Single layers and their calculated electron affinity and ionisation energy

Calculations with r2SCAN in the unnamed code yielded the electron affinity and ionisation energy of 9 single layers, which are listed below. All structures used here were relaxed beforehand with PBE.

<table>
<tr><th>crystal</th><th>electron affinity (eV)</th><th>ionisation energy (eV)</th></tr>
<tr><td>HfSn2SeS5</td><td>5.606</td><td>6.50</td></tr>
<tr><td>Zn2CuI6</td><td>5.564</td><td>5.71</td></tr>
<tr><td>CdCoBr4</td><td>5.270</td><td>6.91</td></tr>
<tr><td>Zr4Se7S</td><td>5.176</td><td>6.01</td></tr>
<tr><td>Hf4Se7S</td><td>4.975</td><td>5.94</td></tr>
<tr><td>Sc4Te5Se</td><td>4.895</td><td>5.51</td></tr>
<tr><td>FeAu2SiS4</td><td>4.447</td><td>5.21</td></tr>
<tr><td>ZnAu2SiS4</td><td>3.432</td><td>5.48</td></tr>
<tr><td>MgAu2SiS4</td><td>3.312</td><td>5.63</td></tr>
</table>

For most of the crystals, a larger electron affinity goes together with a higher ionisation energy. Not all crystals follow this pattern. The electron affinity is larger for Zn2CuI6 (5.564 eV) than for Zr4Se7S (5.176 eV), whereas the ionisation energy of Zn2CuI6 (5.71 eV) is lower than that of Zr4Se7S (6.01 eV).

The electron affinity is largest for HfSn2SeS5 (5.606 eV) and smallest for MgAu2SiS4 (3.312 eV). The mean electron affinity is 3.730 eV for the 3 crystals that contain silicon and 5.248 eV for the rest of the set.